This covers 6 crystals that contain sulfur. For each one the table gives formation energy, volume per atom and density, calculated with PET-OMAD-S in UPET.

| crystal | structure | formation energy (eV/atom) | volume per atom (Å³) | density (g/cm³) |
|---|---|---|---|---|
| Mg3ZnSe2S2 | C2 | −1.16 | 23.365 | 3.20 |
| Mg3ZnSe2S2 | I4/mmm | −1.13 | 18.416 | 4.06 |
| AlCdPS | R3m | −0.62 | 22.178 | 3.79 |
| ZnBe2Cd3Se5S | P3m1 | −0.58 | 22.665 | 5.17 |
| Pb4Se3S | Imma | −0.53 | 27.774 | 8.20 |
| Sn4Se3S | P4/mmm | −0.44 | 25.657 | 6.02 |

Density and formation energy tend to go together. Where the density is higher, the formation energy is usually higher too. Compare Mg3ZnSe2S2 (I4/mmm) with AlCdPS. Mg3ZnSe2S2 (I4/mmm) has a higher density (4.06 g/cm³ against 3.79 g/cm³). Its formation energy, though, is lower: −1.13 eV/atom against −0.62 eV/atom.